Scope: 13 crystals that contain silver. Quantities: volume per atom and density. Method: r2SCAN-L, run in VASP. No calculation is needed for the mean atomic mass, which follows from the formula.

| crystal | structure | volume per atom (Å³) | mean atomic mass (u) | density (g/cm³) |
|---|---|---|---|---|
| In2Cu3Ag | P3m1 | 17.03 | 88.02 | 8.6 |
| Ag3Sn | P6_3/mmc | 19.33 | 110.58 | 9.5 |
| In2Ag2TeSe3 | C2 | 29.91 | 101.24 | 5.6 |
| SrAgO2 | P4/mmm | 14.98 | 56.87 | 6.3 |
| MgScAg2 | Heusler | 19.02 | 71.25 | 6.2 |
| CdAg2SnSe4 | I-42m | 28.51 | 95.34 | 5.6 |
| ZnAlCdAgS4 | I-4 | 21.83 | 55.11 | 4.2 |
| AlAg2BSe4 | I-4 | 22.04 | 71.18 | 5.4 |
| CuAg2C3S3N3 | Cm | 20.73 | 37.79 | 3.0 |
| InAgGeSe4 | I-4 | 26.90 | 87.31 | 5.4 |
| AgAuPd2Sn | P3m1 | 19.40 | 127.28 | 10.9 |
| Ag3Sn | Pmmn | 19.30 | 110.58 | 9.5 |
| TaAg2Pt2 | Cm | 16.55 | 157.37 | 15.8 |

Crystals with a higher mean atomic mass mostly have a higher density as well. Compare InAgGeSe4 and SrAgO2. The mean atomic mass is 87.31 u for InAgGeSe4 and 56.87 u for SrAgO2, and the density is 5.4 g/cm³ for InAgGeSe4 and 6.3 g/cm³ for SrAgO2. The crystal with the higher mean atomic mass thus has the lower density, against the tendency. The heavier atoms of InAgGeSe4 would raise its density. Its volume per atom of 26.90 Å³, against 14.98 Å³ for SrAgO2, lowers it by more. Density being mean atomic mass divided by volume per atom, InAgGeSe4 ends up the less dense crystal. In2Ag2TeSe3 also runs against the tendency. Its mean atomic mass is higher than that of In2Cu3Ag (101.24 u against 88.02 u), yet its density is lower than that of In2Cu3Ag (5.6 g/cm³ against 8.6 g/cm³). Although the atoms of In2Ag2TeSe3 are heavier than those of In2Cu3Ag, In2Ag2TeSe3 has the lower density. Its volume per atom is 29.91 Å³, against 17.03 Å³ for In2Cu3Ag. Since density is mean atomic mass divided by volume per atom, this volume difference accounts for the result. The density is highest for TaAg2Pt2, at 15.8 g/cm³, and lowest for CuAg2C3S3N3, at 3.0 g/cm³. Caveat: these results do not establish that every crystal here can be made. Some exist only on paper.